For 6 films that contain cobalt, we worked out the net spin moment per atom, density of states near the Fermi level and work function. The method was optB88-vdW, and the program was SIESTA. The table shows the values. The crystal structures were relaxed with LDA before these calculations.

```json
[
  {"crystal": "FeCo2Pt3(11-20)", "crystal structure": "–", "film": "8 Å, Fe at the surface", "net moment per atom (μB)": 1.290, "DOS within 0.2 eV of the Fermi level (states/eV per atom)": 1.13, "work function (eV)": 4.68},
  {"crystal": "CoPt(11-20)", "crystal structure": "–", "film": "8 Å, Co at the surface", "net moment per atom (μB)": 1.117, "DOS within 0.2 eV of the Fermi level (states/eV per atom)": 1.26, "work function (eV)": 4.77},
  {"crystal": "CoAg(11-20)", "crystal structure": "WC type", "film": "7.9 Å", "net moment per atom (μB)": 0.787, "DOS within 0.2 eV of the Fermi level (states/eV per atom)": 0.98, "work function (eV)": 4.21},
  {"crystal": "Co2Pt3Ir(11-20)", "crystal structure": "–", "film": "8 Å, Ir at the surface", "net moment per atom (μB)": 0.820, "DOS within 0.2 eV of the Fermi level (states/eV per atom)": 1.39, "work function (eV)": 5.01},
  {"crystal": "Co2NiPt3(11-20)", "crystal structure": "–", "film": "8 Å, Ni at the surface", "net moment per atom (μB)": 0.934, "DOS within 0.2 eV of the Fermi level (states/eV per atom)": 1.39, "work function (eV)": 4.79},
  {"crystal": "CoRh(100)", "crystal structure": "Pmmn", "film": "6.5 Å", "net moment per atom (μB)": 1.095, "DOS within 0.2 eV of the Fermi level (states/eV per atom)": 1.63, "work function (eV)": 4.43}
]
```

The net spin moment per atom is largest for FeCo2Pt3(11-20), at 1.290 μB. It is smallest for CoAg(11-20), at 0.787 μB. In this table, the net spin moment per atom and the density of states near the Fermi level do not seem to be related.